## Crystals that contain nickel and their density of states near the Fermi level and net spin moment per atom

The table lists the density of states near the Fermi level and net spin moment per atom of 10 crystals that contain nickel, calculated with PBEsol in Quantum ESPRESSO.

| crystal | structure | DOS within 0.2 eV of the Fermi level (states/eV per atom) | net moment per atom (μB) |
|---|---|---|---|
| MnNi2Pt3Ru2 | Cmmm | 1.49 | 0.34 |
| FeNi4Pt | P3m1 | 1.39 | 0.91 |
| Co6NiPt | P4/mmm | 1.09 | 1.42 |
| Fe4Co2NiPd | P4mm | 0.92 | 1.94 |
| NiPtRh6 | P-6m2 | 1.66 | 0.35 |
| CoNiW2 | P4/mmm | 1.23 | 0.08 |
| MnCoNi6 | Pmm2 | 1.16 | 1.07 |
| Fe4Ni3 | I4mm | 0.79 | 1.67 |
| MnFeNi6 | Fm-3m | 0.75 | 1.24 |
| CoNi6 | C2/m | 1.31 | 0.80 |

The density of states near the Fermi level mostly decreases as the net spin moment per atom increases, so a larger net spin moment per atom usually means a lower density of states near the Fermi level. A departure from this pattern appears for FeNi4Pt and CoNiW2. The net spin moment per atom is larger for FeNi4Pt (0.91 μB) than for CoNiW2 (0.08 μB), yet the density of states near the Fermi level is higher for FeNi4Pt (1.39 states/eV per atom) than for CoNiW2 (1.23 states/eV per atom). The largest net spin moment per atom in the table belongs to Fe4Co2NiPd, at 1.94 μB, and the smallest net spin moment per atom to CoNiW2, at 0.08 μB. The mean net spin moment per atom is 1.44 μB among the 4 crystals that contain iron and 0.68 μB among the others.